Crystals of three elements: volume per atom, effective electron mass and minimum direct gap from calculations

For 9 crystals of three elements we calculated the volume per atom, effective electron mass and minimum direct gap with r2SCAN in VASP, and the table collects the results. We didn't compute the mean atomic mass. It is set by the formula of each crystal.

| crystal | volume per atom (Å³) | mean atomic mass (u) | electron mass (mₑ) | minimum direct gap (eV) |
|---|---|---|---|---|
| Al5InN6 (Cm) | 11.17 | 28 | 0.3 | 3.19 |
| SnSiO4 (I4_1md) | 9.98 | 35 | 0.3 | 3.26 |
| Sc5InN6 (Cm) | 13.70 | 35 | 0.6 | 2.28 |
| GaBP2 (P-4m2) | 15.65 | 36 | 0.3 | 1.00 |
| K5AgSe3 (P-62m) | 36.47 | 60 | 0.3 | 1.50 |
| AlGa2As3 (I-4m2) | 22.83 | 65 | 0.1 | 1.36 |
| Zn4Te3S (Cm) | 26.19 | 85 | 0.2 | 1.13 |
| NaMnBi (P4/nmm) | 26.19 | 96 | 1.0 | 0.89 |
| Zn5HgTe6 (P3m1) | 29.65 | 108 | 0.1 | 0.92 |

Of all the crystals here, K5AgSe3 has the largest volume per atom, at 36.47 Å³, and SnSiO4 has the smallest, at 9.98 Å³. Roughly speaking, the crystals that have the higher mean atomic mass are also the ones with the larger volume per atom, though there are exceptions. Not every pair fits. For NaMnBi the mean atomic mass is 96 u and for K5AgSe3 it is 60 u, so NaMnBi is ahead there. Its volume per atom, however, is smaller: 26.19 Å³ for NaMnBi, 36.47 Å³ for K5AgSe3.